## Results for films with (11-20) faces: minimum direct gap and ionisation energy

Below are 13 films with (11-20) faces with their minimum direct gap and ionisation energy. All values were calculated with HSE06 in VASP. These calculations start from structures relaxed earlier with PBEsol.

| crystal | crystal structure | film | minimum direct gap (eV) | ionisation energy (eV) |
|---|---|---|---|---|
| SnC(11-20) | wurtzite | 3.6 Å, H-capped | 4.84 | 6.0 |
| Tl2BrCl(11-20) | R-3m | 4.5 Å | 4.56 | 6.4 |
| LiNbO3(11-20) | R3c | 7.7 Å | 4.01 | 8.2 |
| ZnS(11-20) | wurtzite | 7.6 Å | 3.98 | 6.9 |
| AlBN2(11-20) | P3m1 | 8.6 Å | 3.85 | 5.9 |
| CdSe(11-20) | wurtzite | 8.6 Å | 2.50 | 6.4 |
| MgZnPI(11-20) | P3m1 | 6.4 Å | 2.50 | 5.7 |
| GaBP2(11-20) | P3m1 | 3.5 Å | 2.05 | 6.0 |
| MgGeN2(11-20) | P3m1 | 8.0 Å | 1.97 | 5.7 |
| In3SbP2(11-20) | P3m1 | 8.6 Å | 1.68 | 5.3 |
| InTlS2(11-20) | R-3m | 5.8 Å | 1.66 | 5.3 |
| LiScTe2(11-20) | R3m | 9.2 Å | 1.55 | 5.2 |
| VGaC2(11-20) | P6_3mc | 5.0 Å | 1.15 | 4.9 |

There is a general tendency for the ionisation energy to be higher where the minimum direct gap is larger. SnC(11-20) goes against this: its minimum direct gap is larger than that of ZnS(11-20) (4.84 eV against 3.98 eV), yet its ionisation energy is lower (6.0 eV against 6.9 eV). Of all the crystals here, SnC(11-20) has the largest minimum direct gap (4.84 eV) and VGaC2(11-20) the smallest (1.15 eV).